Calculated values of the electron affinity, band gap and ionisation energy for 9 films that contain selenium are collected in the table. The calculations used r2SCAN in the unnamed code. The crystal structures were relaxed beforehand with PBEsol, a different method from the one used for these values.

| crystal | crystal structure | film | electron affinity (eV) | band gap (eV) | ionisation energy (eV) |
|---|---|---|---|---|---|
| Pb4TeSe2S(110) | P4mm | 9.2 Å | 3.69 | 0.7 | 4.4 |
| ZnHgSeS(11-20) | R3m | 8.1 Å | 4.36 | 1.6 | 5.9 |
| ZnHg4Te4Se(11-20) | R3m | 4.5 Å | 3.62 | 1.7 | 5.3 |
| PbSe(110) | rock salt | 4.4 Å | 3.12 | 1.9 | 5.0 |
| HfSe2(001) | P2_1/c | 16.2 Å | 4.41 | 1.2 | 5.6 |
| TaInSe2S2(001) | P2_1/c | 12.7 Å | 5.67 | 0.4 | 6.1 |
| ZrSe2(100) | P2_1/c | 19.2 Å | 5.28 | 0.5 | 5.8 |
| CdSe(10-10) | wurtzite | 7.4 Å | 4.17 | 1.8 | 5.9 |
| Mg5Se2S3(010) | Cm | 8.2 Å | 2.95 | 3.6 | 6.6 |

A larger band gap mostly goes with a smaller electron affinity in this table. Against this tendency, ZnHgSeS(11-20) has a larger band gap than Pb4TeSe2S(110) (1.6 eV against 0.7 eV) and still a larger electron affinity (4.36 eV against 3.69 eV). Mg5Se2S3(010) has the largest band gap in the table, 3.6 eV, and TaInSe2S2(001) the smallest, 0.4 eV.